**Computed effective hole mass and band gap for crystals that contain sodium**

For this table we took 13 crystals that contain sodium and ran PBE calculations in VASP 6.6.1 to get their effective hole mass and band gap. The mean atomic mass in the table was not a calculated result. It followed directly from the formula. As a rule, PBE underestimates band gaps compared with measurement. These calculations could not show whether every one of these crystals can actually be made. Some exist only on paper.

```
crystal             hole mass (mₑ)  band gap (eV)  mean atomic mass (u)
Na6AgAuO4 (Cmmm)             4.481           1.72                  42.2
Na2CdSnO4 (P-6m2)            3.777           0.32                  42.6
K2NaAlAsP (Ima2)             2.393           1.24                  39.0
Na2TaAsO6 (R-3)              2.181           2.34                  39.8
K2NaCl3 (I4/mmm)             1.975           4.84                  34.6
K4NaCl5 (C2/m)               1.750           5.00                  35.7
K5NaSe3 (P-62m)              1.580           1.17                  50.6
NaBiP2Se6 (P2_1)             1.286           1.69                  76.8
Na2CdAu4S4 (Ibam)            1.068           1.49                  97.7
Na2YTe2F (Cmmm)              0.674           0.94                  68.2
NaAuTe4 (P2/c)               0.579           0.42                 121.7
Na2AgBi3S6 (C2/m)            0.511           0.89                  81.1
NaLiCu2Te2 (P-3m1)           0.235           0.82                  68.7
```

The largest effective hole mass in the table belonged to Na6AgAuO4 (4.481 mₑ), and the smallest effective hole mass belonged to NaLiCu2Te2 (0.235 mₑ). As a tendency rather than a strict rule, the crystals with the higher mean atomic masses had the smaller effective hole masses. An exception we marked was Na6AgAuO4. Its mean atomic mass of 42.2 u was higher than the 34.6 u of K2NaCl3, but its effective hole mass of 4.481 mₑ came out larger than the 1.975 mₑ of K2NaCl3. Another case like that was Na2CdSnO4 versus K4NaCl5. The mean atomic mass of Na2CdSnO4 came out at 42.6 u and that of K4NaCl5 at 35.7 u, so Na2CdSnO4 was ahead there, but the effective hole mass of Na2CdSnO4 was larger at 3.777 mₑ, compared with 1.750 mₑ for K4NaCl5. We grouped together the 3 crystals that contain oxygen. Their effective hole mass averaged 3.480 mₑ, while the other crystals averaged 1.205 mₑ.